**Computed maximum atomic spin moments for crystals of space group C2/m**

We calculated the maximum atomic spin moments of 7 crystals of space group C2/m with LDA in GPAW 26.7.0. The results are collected in the table. All calculations start from structures relaxed with r2SCAN. The column with the mean atomic mass follows from the formula alone.

```
crystal    mean atomic mass (u)  max. spin moment of an atom (μB)
LiVPO5                       21                             0.939
Zn3CoF8                      34                             2.597
Cr5Te8                       99                             2.874
Mg3CoF8                      24                             2.607
MnH4Cl2O2                    18                             4.331
In2Co3Bi2                   118                             1.210
HfV3O8                       38                             0.988
```

In this set, LiVPO5 has the smallest maximum atomic spin moment, 0.939 μB, and MnH4Cl2O2 the largest, 4.331 μB. The maximum atomic spin moment does not follow the mean atomic mass in any clear way here.